The table lists the minimum direct gap, ionisation energy and electron affinity of 11 films that contain oxygen, calculated with SCAN in VASP. Structural relaxation was done separately, with PBEsol.

\begin{tabular}{lrrrrr}
\hline
crystal & crystal structure & film & minimum direct gap (eV) & ionisation energy (eV) & electron affinity (eV) \\
\hline
CsCNO(100) & Pnma & 11.7 Å & 4.96 & 6.1 & 1.2 \\
Na2SO4(001) & Fddd & 15.4 Å & 5.58 & 7.4 & 1.8 \\
SiO2(100) & P4\_12\_12 & 7.5 Å & 6.31 & 8.5 & 2.2 \\
Zn2Te3O8(001) & C2/c & 17.3 Å & 3.65 & 6.1 & 2.5 \\
TiO2(001) & Pnma & 13.5 Å & 3.09 & 6.9 & 3.9 \\
HfTiO4(110) & I4\_1md & 4.7 Å & 4.25 & 8.2 & 4.0 \\
TaAlSeO3(001) & – & 10 Å, Se at the surface & 1.70 & 6.3 & 4.9 \\
GaPO4(100) & I-4 & 4.9 Å & 3.53 & 8.6 & 5.1 \\
Cd2SnO4(010) & – & 10 Å, Cd at the surface & 1.06 & 6.2 & 5.1 \\
Zr3S2O4(100) & – & 8 Å, S at the surface & 2.19 & 6.9 & 5.2 \\
SiGeO4(110) & I4\_1md & 6.5 Å & 3.55 & 8.9 & 5.4 \\
\hline
\end{tabular}

The largest minimum direct gap in the table belongs to SiO2(100) (6.31 eV), the smallest to Cd2SnO4(010) (1.06 eV). As the minimum direct gap rises, the electron affinity mostly drops, though not in every case. Compare SiGeO4(110) and TaAlSeO3(001): SiGeO4(110) has the larger minimum direct gap, 3.55 eV against 1.70 eV, yet its electron affinity of 5.4 eV is larger than the 4.9 eV found for TaAlSeO3(001). Here too the tendency fails, for SiO2(100) and CsCNO(100). SiO2(100) has the larger minimum direct gap (6.31 eV against 4.96 eV), and still its electron affinity is larger (2.2 eV against 1.2 eV for CsCNO(100)).